Table of elastic constant C13, longitudinal speed of sound and Poisson's ratio for crystals that contain oxygen

Here are 16 crystals that contain oxygen. The elastic constant C13, longitudinal speed of sound and Poisson's ratio in each row come from rigid-ion Morse calculations run in LAMMPS 22 Jul 2025.

| crystal | structure | C13 (GPa) | longitudinal speed of sound (km/s) | Poisson's ratio |
|---|---|---|---|---|
| ZrZnO3 | R3c | 123 | 7.3 | 0.268 |
| BaSr2O3 | P-3m1 | 53 | 4.6 | 0.274 |
| ZrMnO3 | R3c | 133 | 7.6 | 0.276 |
| Ba4CaO5 | I4/m | 21 | 4.3 | 0.278 |
| SrO | NiAs type | 38 | 5.0 | 0.279 |
| ZnSnO3 | R32 | 98 | 6.1 | 0.296 |
| CaZnO2 | R-3m | 96 | 6.7 | 0.305 |
| GeO2 | R32 | 65 | 5.0 | 0.357 |
| ZrGeO4 | I4_1/amd | 132 | 7.9 | 0.358 |
| Mg4SiGeO8 | I-4 | 113 | 7.0 | 0.366 |
| Mg3Co5O8 | P3m1 | 98 | 6.1 | 0.375 |
| CaZn5O6 | R3 | 103 | 5.8 | 0.380 |
| Mg4Zn3NiO8 | P3m1 | 111 | 6.5 | 0.384 |
| MnZn5O6 | P3m1 | 111 | 5.7 | 0.385 |
| MnZnO2 | P3m1 | 94 | 5.5 | 0.390 |
| LiAlO2 | P4_12_12 | 125 | 7.5 | 0.418 |

Between the elastic constant C13 and the Poisson's ratio there is no clear pattern here. The Poisson's ratio ranges from 0.268 for ZrZnO3 up to 0.418 for LiAlO2.

ZrZnO3 (elastic constant C13 123 GPa) and LiAlO2 (elastic constant C13 125 GPa) are nearly level in elastic constant C13. In Poisson's ratio they differ clearly, 0.268 against 0.418. Of the crystals here, 3 contain magnesium. The Poisson's ratio averages 0.375 among them and 0.328 among the rest.